Crystals that contain germanium: mean nearest-neighbour distance and formation energy

For each of 9 crystals that contain germanium, the table gives mean nearest-neighbour distance and formation energy. Values are results of PET-OMat-S calculations carried out with UPET.

| crystal | structure | mean nearest-neighbour distance (Å) | formation energy (eV/atom) |
|---|---|---|---|
| Cu4SiGeS6 | P1 | 2.22 | -0.387 |
| Ni3Pt3Si2Ge | P-6 | 2.39 | -0.549 |
| NiPdSiGe | P4mm | 2.40 | -0.326 |
| VMoSi2Ge2 | F222 | 2.54 | -0.259 |
| CuIrGe2 | Pnnm | 2.55 | -0.155 |
| Ti3W3SiGe2 | P-62m | 2.58 | -0.420 |
| Cu2GeTe3 | Imm2 | 2.59 | -0.103 |
| YCoGe5 | P4/mmm | 2.62 | -0.244 |
| Ge8Te4SeS3 | R-3m | 2.83 | -0.111 |

There is a tendency for the formation energy to be higher in crystals whose mean nearest-neighbour distance is larger, with some exceptions. Ti3W3SiGe2 and NiPdSiGe do not follow this tendency. Ti3W3SiGe2 has the larger mean nearest-neighbour distance (2.58 Å against 2.40 Å), but its formation energy (-0.420 eV/atom) is lower than that of NiPdSiGe (-0.326 eV/atom).

Calculations of this type do not show that all of these crystals can be made. Some have not been made and exist only on paper.